### Calculated minimum direct gap and density of crystals of two elements

For 11 crystals of two elements, the table gives the minimum direct gap and density as calculated with PBE in CP2K.

```
crystal  structure  minimum direct gap (eV)  density (g/cm³)
HfO2          Pa-3                      4.5            10.19
PbF2          Pnma                      4.5             8.05
LaBr3       P6_3/m                      3.6             4.84
FeS2          Pnnm                      1.2             4.83
CdS         P6_3mc                      1.1             4.58
SiGe2         P3m1                      0.3             4.23
Si3Ge5          Cm                      0.2             4.13
Si7Ge3        Imm2                      0.8             3.22
Si5Ge        I-4m2                      0.6             2.82
SiO2      P4_32_12                      5.5             2.20
CaCl2         Pnnm                      5.3             2.10
```

In this table, the density and the minimum direct gap show no clear relation.